### Values of bulk modulus, lattice parameter b and lattice parameter c across crystals of space group Pmc2_1

Using the unnamed code at the rVV10 level, we calculated the bulk modulus, lattice parameter b and lattice parameter c of 6 crystals of space group Pmc2_1. The table summarizes the results.

```
crystal  bulk modulus (GPa)   b (Å)  c (Å)
WMoO6                    65  3.8754  14.19
GeSnSe2                  29  4.5774  11.53
GeSnTe2                  24  4.7518  12.24
GePbSe2                  32  4.4706  11.77
Ge2TeSe                  25  4.5459  11.81
GeSnS2                   32  4.4436  11.13
```

A larger lattice parameter b mostly goes with a lower bulk modulus. The trend does not hold for GeSnSe2 and Ge2TeSe. Although the lattice parameter b of GeSnSe2 is larger (4.5774 Å versus 4.5459 Å), its bulk modulus, 29 GPa, is higher than that of Ge2TeSe, 25 GPa. The bulk modulus drops steadily as one element descends its group: GeSnS2 32 GPa, GeSnSe2 29 GPa, GeSnTe2 24 GPa.